The table lists the mean nearest-neighbour distance and density of 18 crystals of space group Cmcm that contain oxygen, calculated with SevenNet-0 in SevenNet 0.13.0.

\begin{tabular}{lrr}
\hline
crystal & mean nearest-neighbour distance (Å) & density (g/cm³) \\
\hline
BaPIO2 & 2.3607 & 4.605 \\
La3NbO7 & 2.1785 & 6.150 \\
Y2HfO5 & 2.1247 & 5.725 \\
CaIrO3 & 2.0941 & 7.978 \\
MgSnO3 & 2.0852 & 5.635 \\
CdAl2O4 & 1.9693 & 5.580 \\
CrBiO4 & 1.9453 & 6.809 \\
Li2TeO4 & 1.8974 & 3.947 \\
TiAl2O5 & 1.8615 & 3.606 \\
MgMoO4 & 1.8400 & 3.679 \\
TiVO4 & 1.8278 & 3.598 \\
MgCrO4 & 1.7302 & 3.030 \\
TiSiO4 & 1.6783 & 3.418 \\
CaSO4 & 1.6377 & 2.853 \\
FePO4 & 1.6128 & 3.725 \\
LiClO4 & 1.5647 & 2.320 \\
LiH2ClO & 1.4429 & 1.745 \\
NaHO & 1.4235 & 1.966 \\
\hline
\end{tabular}

The largest mean nearest-neighbour distance in the table is found for BaPIO2 (2.3607 Å), the smallest for NaHO (1.4235 Å). The mean nearest-neighbour distance and the density tend to rise together, with a larger mean nearest-neighbour distance usually accompanied by a higher density. An exception is seen for BaPIO2 and CrBiO4: BaPIO2 has the larger mean nearest-neighbour distance of the two (2.3607 Å against 1.9453 Å), yet its density is lower (4.605 g/cm³ against 6.809 g/cm³).